Below are formation energies of 17 crystals of space group Cm. None of the values is measured. They were computed in VASP with r2SCAN. Mean atomic mass comes from the chemical formula, not from the calculations.

| crystal | formation energy (eV/atom) | mean atomic mass (u) |
|---|---|---|
| AlGa3In2Sb3As3 | -0.3052 | 87.99 |
| YSc4GaN6 | -1.7597 | 35.21 |
| Al2Ga4Sb3N3 | -0.2217 | 61.68 |
| ZnHg3Se4 | -0.3691 | 122.88 |
| Ta3WSi4Ge4 | -0.2095 | 94.13 |
| MgTiSe3 | -1.2430 | 61.82 |
| InB4Sb5 | 0.3605 | 76.69 |
| Al2GaInSbAs3 | -0.4271 | 73.13 |
| W2MoC3 | -0.2139 | 83.28 |
| SiGe7Sn2 | 0.0469 | 77.39 |
| Sr2MgCd3Bi2Sb2 | -0.6405 | 119.83 |
| TiCu4GeSe3S3 | -0.5827 | 58.98 |
| Ir3Te2Se4 | -0.3874 | 127.53 |
| Pb6Te3Se2S | -0.5804 | 151.33 |
| Ti4TaW3C4 | -0.4985 | 81.00 |
| TaVN | -1.0195 | 81.97 |
| Ge4Sn4Te7Se | -0.1513 | 108.60 |

No crystal here exceeds InB4Sb5 in formation energy, at 0.3605 eV/atom. None falls below YSc4GaN6, at -1.7597 eV/atom. There is no clear pattern between the mean atomic mass and the formation energy in this data. The 3 crystals that contain nitrogen have a mean formation energy of -1.0003 eV/atom. The others average -0.3715 eV/atom.